Computed elastic constant C44, formation energy and shear modulus for crystals that contain silicon

We calculated the elastic constant C44, formation energy and shear modulus of 8 crystals that contain silicon. The method was PET-OMat-S, and the runs were done in UPET.

\begin{tabular}{lrrrr}
\hline
crystal & structure & C44 (GPa) & formation energy (eV/atom) & shear modulus (GPa) \\
\hline
Si4PbC5 & P3m1 & 102.6 & 0.25 & 128.79 \\
Si2GeSn2Pb & P3m1 & 25.1 & 0.21 & 27.83 \\
RuWSi & P-62m & 101.8 & -0.24 & 114.06 \\
BeAl2SiAs4 & I-42m & 59.4 & -0.32 & 46.99 \\
FeCo2Si & Heusler & 119.1 & -0.37 & 66.03 \\
NiRu3Si4 & R3 & 65.8 & -0.60 & 83.94 \\
Si5SnN8 & R-3m & 192.4 & -0.65 & 205.22 \\
HfPdRuSi2 & I-4m2 & 73.9 & -0.70 & 83.65 \\
\hline
\end{tabular}

Si5SnN8 has the highest elastic constant C44 here, 192.4 GPa. Si2GeSn2Pb has the lowest, 25.1 GPa. The shear modulus and the elastic constant C44 tend to move together. A higher shear modulus usually comes with a higher elastic constant C44. There can be exceptions. RuWSi and FeCo2Si break the pattern. The shear modulus of RuWSi is higher: 114.06 GPa against 66.03 GPa. But its elastic constant C44 is lower: 101.8 GPa against 119.1 GPa.